### Summary of mean nearest-neighbour distance and elastic constant C11 across crystals of three elements

Below are 6 crystals of three elements with their mean nearest-neighbour distance and elastic constant C11. All values were calculated with LDA in CP2K.

\begin{tabular}{lrr}
\hline
crystal & mean nearest-neighbour distance (Å) & C11 (GPa) \\
\hline
BPO4 (I-4) & 1.47 & 148.3 \\
Al2SbAs (P3m1) & 2.50 & 114.8 \\
Pb2SeS (R-3m) & 2.94 & 107.4 \\
MgZnSe2 (P3m1) & 2.46 & 88.4 \\
Si5GeSn2 (P-42m) & 2.42 & 127.5 \\
Y2InN3 (P-3m1) & 2.37 & 348.3 \\
\hline
\end{tabular}

The elastic constant C11 is highest for Y2InN3, at 348.3 GPa, and lowest for MgZnSe2, at 88.4 GPa. On the whole, crystals with a higher elastic constant C11 have a smaller mean nearest-neighbour distance, though not without exceptions. Al2SbAs goes against this: its elastic constant C11 is higher than that of MgZnSe2 (114.8 GPa against 88.4 GPa), yet its mean nearest-neighbour distance is larger (2.50 Å against 2.46 Å).